## Effective electron mass and minimum direct gap for a set of crystals that contain rubidium

The table below lists the effective electron mass and minimum direct gap of 9 crystals that contain rubidium, all calculated with LAK in VASP. All calculations start from crystal structures that were first relaxed with PBEsol.

| crystal | structure | electron mass (mₑ) | minimum direct gap (eV) |
|---|---|---|---|
| RbYMg4As4 | P2/m | 0.374 | 1.4 |
| Rb2Ge2I3Br3 | Cm | 0.080 | 0.5 |
| RbLaO2 | R-3m | 0.656 | 3.8 |
| CsRbZrF6 | P3m1 | 2.886 | 7.7 |
| RbScO2 | R-3m | 0.609 | 4.3 |
| RbLaMg4As4 | P2/m | 0.479 | 1.5 |
| CsRbSnF6 | P3m1 | 0.611 | 6.5 |
| Rb2PbO3 | Cmcm | 0.470 | 1.8 |
| CsRbHfF6 | P3m1 | 0.578 | 8.1 |

Among these crystals, CsRbHfF6 has the largest minimum direct gap, at 8.1 eV, while Rb2Ge2I3Br3 has the smallest, at 0.5 eV. On the whole, the effective electron mass is larger where the minimum direct gap is larger, although the trend is not strict. Not every pair follows this pattern. Although CsRbHfF6 has a larger minimum direct gap than RbLaO2, 8.1 eV versus 3.8 eV, its effective electron mass of 0.578 mₑ is smaller than that of RbLaO2, which is 0.656 mₑ. The mean minimum direct gap is 7.4 eV among the 3 crystals that contain fluorine and 2.2 eV among the remaining ones.